Crystals of space group P4/mmm, entropy at 298 K and volume per atom

The table below lists 6 crystals of space group P4/mmm with their entropy at 298 K and volume per atom. All values were calculated with PBEsol in VASP.

```
crystal,entropy at 298 K (J/(K·mol of atoms)),volume per atom (Å³)
TiNbH4,10.2,7.33
VPt,31.8,13.77
KCu4S3,37.8,16.74
Al2Ir,29.9,16.87
LaPbS2,41.3,25.28
Y2BiAs,39.7,27.13
```

In most cases, the crystal with the larger volume per atom also has the higher entropy at 298 K. This does not hold for Al2Ir and VPt. The volume per atom of Al2Ir is larger (16.87 Å³ against 13.77 Å³), but its entropy at 298 K of 29.9 J/(K·mol of atoms) is lower than the 31.8 J/(K·mol of atoms) of VPt. Of all crystals here, TiNbH4 comes out with the smallest volume per atom, 7.33 Å³. At the other end is Y2BiAs, with 27.13 Å³.